## Computed effective electron mass and volume per atom for a set of crystals that contain carbon

The table lists the effective electron mass and volume per atom of 6 crystals that contain carbon, calculated with revPBE in SIESTA 5.4.2.

```
crystal,electron mass (mₑ),volume per atom (Å³)
KCO2 (Pbam),1.66,15.90
TaGaC2 (P6_3mc),0.60,14.06
SnCO4 (I-4),0.68,13.44
Al4C3 (R-3m),0.34,11.80
Si2CO6 (C2),0.59,10.65
BPC2 (Pmm2),0.48,8.57
```

When the crystals were compared pairwise, the one with the larger volume per atom usually also had the larger effective electron mass. Compared with SnCO4, TaGaC2 had a larger volume per atom (14.06 Å³ against 13.44 Å³) but a smaller effective electron mass (0.60 mₑ against 0.68 mₑ), contrary to the trend. The largest volume per atom in the set belonged to KCO2, at 15.90 Å³, while BPC2 had the smallest volume per atom, at 8.57 Å³.